Computed effective hole mass and mean nearest-neighbour distance of crystals of space group Cm that contain nitrogen

The table lists 14 crystals of space group Cm that contain nitrogen with their effective hole mass and mean nearest-neighbour distance. All values were calculated with PBE in VASP 6.6.1.

```
crystal       hole mass (mₑ)  mean nearest-neighbour distance (Å)
Ge4SN4O                 2.12                                 1.86
Y2AlBN4                 1.89                                 1.78
YAl2In2N5               1.53                                 2.00
ScAl2Ga3N6              1.44                                 1.94
Ta3SbN4O4               1.14                                 1.96
YSc4B2N7                0.90                                 1.87
ScAlGa2In2N6            0.70                                 2.00
YSc3Al2N6               0.47                                 2.06
AlGa7N8                 0.44                                 1.95
AlGa4N5                 0.41                                 1.94
YAl3PN3                 0.41                                 1.99
Ga2B3P2N3               0.37                                 1.73
Ga2In3BN6               0.18                                 1.89
AlGaIn4N6               0.15                                 2.03
```

Among these crystals, the effective hole mass is largest for Ge4SN4O (2.12 mₑ). It is smallest for AlGaIn4N6 (0.15 mₑ). In this table, the effective hole mass does not follow the mean nearest-neighbour distance in any clear way. The mean effective hole mass is 0.53 mₑ for the 7 crystals that contain gallium. It is 1.21 mₑ for the remaining crystals. The mean nearest-neighbour distance is almost equal for YAl2In2N5 (2.00 Å) and YAl3PN3 (1.99 Å). The effective hole mass is 1.53 mₑ for YAl2In2N5 and 0.41 mₑ for YAl3PN3.